The defect formation energy, outward shift of the neighbours and maximum shift of a host atom in this table belong to 11 point defects in crystals that contain sulfur and result from calculations with MACE-MPA-0+D3(BJ) in MACE.

| crystal | crystal structure | defect | defect formation energy (eV) | mean outward shift of neighbours (Å) | max. shift of a host atom (Å) |
|---|---|---|---|---|---|
| KPH2SO3 | Cm | O vacancy (next to 1 H), cell of 31 atoms | 3.849 | -0.9 | 0.95 |
| TiSnS4 | Imma | Sn vacancy, cell of 35 atoms | 4.146 | 0.3 | 0.88 |
| HfSnS4 | P-3m1 | Hf vacancy, cell of 23 atoms | 7.329 | -0.1 | 0.81 |
| Cd3Se2S | Cm | S vacancy (site 1 of 2), cell of 35 atoms | 2.824 | -0.3 | 0.66 |
| Bi2SO2 | I4/mmm | S-on-Bi antisite, cell of 25 atoms | 2.280 | -0.2 | 0.59 |
| Cd3Hg3Se4S2 | P3m1 | Hg vacancy (site 1 of 3), cell of 35 atoms | 1.867 | -0.2 | 0.24 |
| WMoTe2S2 | P-6m2 | Te vacancy, −0.75% biaxial strain in the (0001) plane, cell of 23 atoms | 1.677 | -0.1 | 0.11 |
| CaS | I4/mmm | Ca vacancy, −1.5% biaxial strain in the (001) plane, cell of 31 atoms | 6.677 | 0.1 | 0.08 |
| Mo2Te2SeS | P3m1 | Se-on-Te antisite (site 2 of 2), cell of 24 atoms | -0.709 | 0.0 | 0.04 |
| W2Mo2SeS7 | Pm | W-on-Mo antisite (next to 5 S and 1 Se), cell of 24 atoms | 0.137 | 0.0 | 0.04 |
| Mo2Se3S | P3m1 | Se-on-S antisite, cell of 24 atoms | 0.395 | 0.0 | 0.03 |

Of all entries, the Hf vacancy in HfSnS4 shows the highest defect formation energy (7.329 eV) and the Se-on-Te antisite in Mo2Te2SeS the lowest (-0.709 eV). In general, a higher defect formation energy goes with a larger maximum shift of a host atom in this table.

The Ca vacancy in CaS and the S vacancy in Cd3Se2S go against the tendency. The defect formation energy of the Ca vacancy in CaS is higher (6.677 eV, compared with 2.824 eV), and still its maximum shift of a host atom is smaller: 0.08 Å compared with 0.66 Å. The trend also fails for the Hf vacancy in HfSnS4 and the O vacancy in KPH2SO3. Here the Hf vacancy in HfSnS4 reaches a higher defect formation energy than the O vacancy in KPH2SO3 does (7.329 eV and 3.849 eV), while the maximum shift of a host atom of the Hf vacancy in HfSnS4 is smaller than that of the O vacancy in KPH2SO3 (0.81 Å and 0.95 Å). Split the table into the 4 crystals that contain molybdenum and the rest. The mean defect formation energy is 0.375 eV in the first group and 4.139 eV in the second. The defect energies assume neutral defects and atoms exchanged with the pure elements.